## Calculated minimum direct gaps of crystals that contain nitrogen

This table gives minimum direct gaps for 17 crystals that contain nitrogen. They were computed in VASP at the mBJ level. Before these calculations, all structures had been relaxed with PBEsol. The mean atomic mass is taken from the formula rather than from the calculations.

```
crystal,structure,minimum direct gap (eV),mean atomic mass (u)
HfGe2N4,R3m,2.08,54.3
Sc5AlIn2N8,P2,2.31,37.1
Sn3N4,Fd-3m,1.43,58.9
AlN,zinc blende,5.26,20.5
ScAl2N3,Immm,3.22,23.5
YScAl2N4,Pm,3.88,30.5
Mg2GeSnN4,Pc,3.14,37.0
ZnSiN2,Pna2_1,4.75,30.4
GaIn3N4,P-43m,1.03,58.8
ScInN2,P4/mmm,2.07,46.9
Al2BN3,Immm,4.46,17.8
Hf5GeN8,Pm,2.33,76.9
Sc3GaN4,P-6m2,2.53,32.6
YSc2In2N5,R-3m,2.71,47.8
ScN,P6_3/mmc,2.10,29.5
AlIn4N5,C2/m,2.08,55.6
CsCNO,Pnma,7.34,43.7
```

Crystals with a larger minimum direct gap mostly have a lower mean atomic mass. Compare CsCNO and ScN: the minimum direct gap is 7.34 eV for CsCNO and 2.10 eV for ScN, while the mean atomic mass is 43.7 u and 29.5 u. So the crystal with the larger minimum direct gap here has the higher mean atomic mass. CsCNO has the largest minimum direct gap, 7.34 eV, while GaIn3N4 has the smallest, 1.03 eV. Averaged over the 5 crystals that contain indium, the minimum direct gap is 2.04 eV. For the rest it is 3.54 eV. The minimum direct gap hardly differs between HfGe2N4 (2.08 eV) and ScN (2.10 eV), while the mean atomic mass does: 54.3 u against 29.5 u.